Using r2SCAN (shifted to the G0W0@HSE06 gap) as implemented in VASP, we computed the reflectance at 589 nm, extinction coefficient at 193 nm, refractive index at 193 nm and onset of strong absorption of 10 crystals that contain oxygen. The table below summarizes these values.

```
crystal                   reflectance at 589 nm (%)  extinction coefficient at 193 nm  refractive index at 193 nm  onset of absorption above 10 per μm (eV)
Ba2BiSbO6 (R-3)                                13.1                             1.065                       2.420                                       4.5
SiGeO4 (I-4)                                    3.4                             0.000                       1.528                                       9.8
GeSnO4 (I-4)                                    4.6                             0.013                       1.883                                       6.7
YAlO3 (cubic perovskite)                       10.2                             0.007                       2.382                                       7.0
PbTiO3 (P4mm)                                  16.7                             1.421                       3.057                                       4.9
TiGeO4 (I-4)                                    4.2                             0.000                       1.676                                       8.4
GeCO4 (I-4)                                     5.4                             0.000                       1.715                                       9.4
Ba2TaBiO6 (C2/m)                               14.3                             1.256                       2.819                                       4.5
Ti2SnPbO6 (I4mm)                               16.9                             1.038                       2.940                                       3.9
LaSeO (Cmce)                                   18.9                             1.060                       2.234                                       3.5
```

In general, the onset of strong absorption is lower where the reflectance at 589 nm is higher, although the trend is not strict. Compare PbTiO3 with Ba2BiSbO6. The reflectance at 589 nm is higher for PbTiO3 (16.7 % against 13.1 %), but the onset of strong absorption of PbTiO3 is higher (4.9 eV against 4.5 eV). Averaged over the 4 crystals that contain germanium, the reflectance at 589 nm is 4.4 %, compared with 15.0 % for the remaining ones. Among these crystals, LaSeO has the highest reflectance at 589 nm at 18.9 %, while SiGeO4 has the lowest at 3.4 %.